### Volume per atom, density and maximum zone-centre phonon frequency without LO shift of crystals of space group P4_2/nmc

The volume per atom, density and maximum zone-centre phonon frequency without LO shift of 7 crystals of space group P4_2/nmc were calculated with PET-OMat-S in UPET and are listed below. No calculation is needed for the mean atomic mass, which follows from the formula.

| crystal | volume per atom (Å³) | mean atomic mass (u) | density (g/cm³) | max. phonon at Γ, no LO shift (cm⁻¹) |
|---|---|---|---|---|
| TiO2 | 10.2 | 27 | 4.348 | 627.7 |
| Zn3P2 | 18.8 | 52 | 4.550 | 337.9 |
| Zn3As2 | 21.1 | 69 | 5.434 | 237.4 |
| Zn3Sb2 | 25.8 | 88 | 5.650 | 186.6 |
| ZrO2 | 11.6 | 41 | 5.901 | 621.3 |
| SnO2 | 11.9 | 50 | 6.997 | 685.0 |
| HfO2 | 11.2 | 70 | 10.358 | 658.5 |

Crystals with a larger volume per atom mostly have a lower maximum zone-centre phonon frequency without LO shift. Counterexample: SnO2 and TiO2. Volume per atom: 11.9 Å³ and 10.2 Å³. Maximum zone-centre phonon frequency without LO shift: 685.0 cm⁻¹ and 627.7 cm⁻¹. So SnO2 has the larger volume per atom and yet the higher maximum zone-centre phonon frequency without LO shift. Volume per atom: maximum 25.8 Å³ (Zn3Sb2), minimum 10.2 Å³ (TiO2).